## Values of volume per atom and density in crystals of three elements

This table covers 10 crystals of three elements. Their volume per atom and density were obtained from calculations with SevenNet-l3i5 in SevenNet. Unlike the other columns, the mean atomic mass derives from the formula rather than from the calculations.

```
crystal   structure  volume per atom (Å³)  mean atomic mass (u)  density (g/cm³)
AlB2N3         Imm2                 7.373                  15.1             3.40
GaSnBr5        Immm                35.307                  84.0             3.95
Hf2CN          R-3m                12.138                  95.7            13.10
BaNiO2         Cmcm                15.992                  57.0             5.92
Mo3PbO8        Immm                13.105                  51.9             6.58
LaSO           Cmce                19.652                  62.3             5.27
GaAuTe2        Cmmm                25.074                 130.5             8.64
Ag3AsO4       P-43n                15.231                  57.8             6.30
CoPt3Si4         Pm                14.396                  94.6            10.91
RuAsS        P2_1/c                16.573                  69.4             6.95
```

The density is highest for Hf2CN, with 13.10 g/cm³, and lowest for AlB2N3, with 3.40 g/cm³. Crystals with a higher mean atomic mass generally have a higher density as well.

One departure from the trend concerns GaSnBr5 and Mo3PbO8. The mean atomic mass is 84.0 u for GaSnBr5 and 51.9 u for Mo3PbO8, while the density is 3.95 g/cm³ and 6.58 g/cm³ respectively, so the density of GaSnBr5 is lower. The volume per atom of GaSnBr5 is 35.307 Å³, against 13.105 Å³ for Mo3PbO8. This larger volume explains why GaSnBr5 is the less dense crystal even though its atoms are heavier on average.